**Table of maximum atomic spin moment, mean nearest-neighbour distance and density: crystals of space group I4/mmm**

The table below lists the maximum atomic spin moment, mean nearest-neighbour distance and density of 14 crystals of space group I4/mmm, all calculated with PBE in Quantum ESPRESSO.

| crystal | max. spin moment of an atom (μB) | mean nearest-neighbour distance (Å) | density (g/cm³) |
|---|---|---|---|
| SrCo2As2 | 0.53 | 2.52 | 6.4 |
| TlCo2S2 | 0.85 | 2.44 | 7.1 |
| Ca3Ru2O7 | 1.06 | 2.07 | 4.8 |
| Sr3Ru2O7 | 1.07 | 2.14 | 5.9 |
| Ba3Ru2O7 | 1.13 | 2.21 | 6.8 |
| CrCd2O4 | 1.53 | 2.00 | 6.8 |
| Co2Cu | 1.67 | 2.45 | 8.9 |
| Co2Ir | 1.76 | 2.52 | 14.0 |
| Mn | 1.89 | 2.51 | 7.9 |
| BaMn2As2 | 2.02 | 2.61 | 6.4 |
| K3Co2Cl7 | 2.49 | 2.64 | 2.7 |
| MnFe3Ni4 | 3.01 | 2.53 | 8.2 |
| MnNi4Ag3 | 3.67 | 2.66 | 9.2 |
| BaMnSb2 | 3.81 | 3.07 | 5.8 |

There is a general tendency for the mean nearest-neighbour distance to increase along with the maximum atomic spin moment, with some departures from it. One departure concerns CrCd2O4 and SrCo2As2. The maximum atomic spin moment is 1.53 μB for CrCd2O4 and 0.53 μB for SrCo2As2, while the mean nearest-neighbour distance is 2.00 Å and 2.52 Å respectively, so the mean nearest-neighbour distance of CrCd2O4 is smaller despite the larger maximum atomic spin moment. Of all entries, BaMnSb2 shows the largest maximum atomic spin moment (3.81 μB). At the other end stands SrCo2As2, with 0.53 μB. Replacing one element by the next one down its group raises the maximum atomic spin moment at each step: Ca3Ru2O7 1.06 μB, Sr3Ru2O7 1.07 μB, Ba3Ru2O7 1.13 μB. For the 5 entries that contain manganese, the maximum atomic spin moment averages 2.88 μB. The corresponding mean for the other entries is 1.34 μB.